For 8 crystals of space group I4/mmm we calculated the density and effective electron mass with r2SCAN+rVV10, using VASP, and collected the results in the table below.

```
crystal	density (g/cm³)	electron mass (mₑ)
HgI	7.65	0.20
Sc2InN3	5.77	0.33
HgBr	7.72	0.35
YSc2InN4	5.77	0.35
InCl	3.80	0.48
Lu2MgO4	9.14	0.50
HgCl	7.27	0.59
MgSc2O4	3.95	0.81
```

The density ranges from 3.80 g/cm³ for InCl to 9.14 g/cm³ for Lu2MgO4. Sorting by effective electron mass does not put the crystals in any recognisable order of density. Moving one element down a group of the periodic table gives HgCl 7.27 g/cm³, HgBr 7.72 g/cm³, HgI 7.65 g/cm³. Here the density shows no steady trend.